Each of the 7 crystals that contain magnesium in the table was calculated with PBEsol using Quantum ESPRESSO, and the columns give their bulk modulus, isotopically pure lattice thermal conductivity at 300 K and minimum direct gap.

\begin{tabular}{lrrrr}
\hline
crystal & structure & bulk modulus (GPa) & lattice thermal conductivity at 300 K, single isotopes (W/(m K)) & minimum direct gap (eV) \\
\hline
CaMgO2 & R-3m & 131.9 & 16 & 4.368 \\
Mg3ZnO4 & P4/mmm & 164.3 & 19 & 3.536 \\
MgCdO2 & Pmmn & 149.2 & 7 & 1.594 \\
MgAl2C2 & P-3m1 & 138.3 & 19 & 2.938 \\
MgSe & NiAs type & 64.7 & 5 & 2.355 \\
MgZnO2 & P4/mmm & 173.5 & 17 & 2.879 \\
MgCdTe2 & P-4m2 & 38.8 & 5 & 1.410 \\
\hline
\end{tabular}

- If the crystals are compared in pairs, the one with the higher isotopically pure lattice thermal conductivity at 300 K mostly has the larger minimum direct gap too.
- An exception is found in MgAl2C2 and CaMgO2, where the crystal with the higher isotopically pure lattice thermal conductivity at 300 K, MgAl2C2 (19 W/(m K) against 16 W/(m K)), has the smaller minimum direct gap, 2.938 eV against 4.368 eV.
- The minimum direct gap ranges from 1.410 eV for MgCdTe2 to 4.368 eV for CaMgO2.